## Films with (111) faces: maximum atomic spin moment and density of states near the Fermi level

We collect here the maximum atomic spin moment and density of states near the Fermi level of 12 films with (111) faces. PBE calculations in SIESTA provide every value.

| crystal | film | max. spin moment of an atom (μB) | DOS within 0.2 eV of the Fermi level (states/eV per atom) |
|---|---|---|---|
| Fe2Ni3Pd3(111) | 8 Å, Pd at the surface | 3.17 | 0.74 |
| FeNi6Pt(111) | 8 Å, Fe at the surface | 3.16 | 1.38 |
| Fe2Ni3Pt3(111) | 8 Å, Pt at the surface | 3.04 | 0.75 |
| Fe2Co3Ni3(111) | 8 Å, Co at the surface | 2.88 | 0.97 |
| FeNi2(111) | 12 Å, Fe at the surface | 2.69 | 1.44 |
| CoPd(111) | 8 Å, Pd at the surface | 1.79 | 0.91 |
| Co(111) | 8 Å, Co at the surface | 1.73 | 0.80 |
| CoNi(111) | 8 Å, Ni at the surface | 1.70 | 1.41 |
| Co3Cu2(111) | 10 Å, Cu at the surface | 1.62 | 0.81 |
| Ni3Pt(111) | 8 Å, Pt at the surface | 0.80 | 1.67 |
| Ni(111) | 12 Å, Ni at the surface | 0.69 | 1.78 |
| AlNi6Pt(111) | 8 Å, Al at the surface | 0.49 | 1.45 |

A larger maximum atomic spin moment usually goes with a lower density of states near the Fermi level, although the trend is not strict. Compare FeNi6Pt(111) with Co(111): the maximum atomic spin moment of FeNi6Pt(111), 3.16 μB, exceeds that of Co(111), 1.73 μB, yet the density of states near the Fermi level of FeNi6Pt(111), 1.38 states/eV per atom, is higher than the 0.80 states/eV per atom of Co(111). At the top of the range in density of states near the Fermi level stands Ni(111) with 1.78 states/eV per atom. At the bottom stands Fe2Ni3Pd3(111) with 0.74 states/eV per atom. With almost equal maximum atomic spin moment (3.17 μB for Fe2Ni3Pd3(111), 3.16 μB for FeNi6Pt(111)), the two crystals still reach quite different values of density of states near the Fermi level, 0.74 states/eV per atom and 1.38 states/eV per atom. Averaged over the 9 crystals that contain nickel, the density of states near the Fermi level comes to 1.29 states/eV per atom, compared with 0.84 states/eV per atom for the rest.